The table lists the lattice parameter a, minimum optical phonon frequency and basal-plane lattice thermal conductivity at 300 K of 7 crystals of space group P-4m2 that contain antimony, calculated with PBEsol in VASP.

| crystal | a (Å) | min. optical phonon at Γ (cm⁻¹) | basal-plane lattice thermal conductivity at 300 K (W/(m K)) |
|---|---|---|---|
| B2SbAs | 3.5372 | 152.2 | 322 |
| B2SbP | 3.4317 | 200.4 | 212 |
| Al5GaSb6 | 4.3609 | 43.3 | 33 |
| Al3InSb2As2 | 4.2642 | 53.5 | 22 |
| InAlSb2 | 4.4841 | 47.4 | 14 |
| In2SbP | 4.3813 | 43.3 | 12 |
| ZnSnSb2 | 4.5328 | 43.6 | 12 |

Averaged over the 3 crystals that contain indium, the basal-plane lattice thermal conductivity at 300 K is 16 W/(m K), against 145 W/(m K) for the rest. The lattice parameter a broadly decreases as the basal-plane lattice thermal conductivity at 300 K increases across the table. The trend does not hold for B2SbAs relative to B2SbP. The basal-plane lattice thermal conductivity at 300 K is higher for B2SbAs (322 W/(m K)) than for B2SbP (212 W/(m K)), while the lattice parameter a is larger for B2SbAs (3.5372 Å) than for B2SbP (3.4317 Å).